I computed the elastic constant C44 and mean nearest-neighbour distance for 12 crystals of two elements with PBE, using the unnamed plane-wave code, and collect the results in the following table.

| crystal | structure | C44 (GPa) | mean nearest-neighbour distance (Å) |
|---|---|---|---|
| SiC | R-3m | 119 | 1.7614 |
| AlSb | wurtzite | 23 | 2.6923 |
| NbC | rock salt | 166 | 2.2425 |
| TiCo | CsCl type | 68 | 2.5855 |
| In4Cu | I4/mmm | 0 | 3.0452 |
| AlRh | CsCl type | 109 | 2.5992 |
| Ag2Cl | CdI2 type | 10 | 2.7961 |
| SnC7 | P-43m | 204 | 1.7180 |
| LaY | P3m1 | 19 | 3.5988 |
| SiSe2 | I-42d | 22 | 2.3107 |
| Ge2B13 | R-3m | 82 | 1.8035 |
| SrSi2 | P4_332 | 45 | 2.6894 |

In most cases, the crystal with the higher elastic constant C44 has the smaller mean nearest-neighbour distance. Not every pair follows this. For AlRh the elastic constant C44 is 109 GPa and for SiSe2 it is 22 GPa, so AlRh has the higher elastic constant C44, yet the mean nearest-neighbour distance of AlRh, 2.5992 Å, is larger than that of SiSe2, 2.3107 Å. Among these crystals, the mean nearest-neighbour distance of LaY is largest, at 3.5988 Å, while that of SnC7 is smallest, at 1.7180 Å.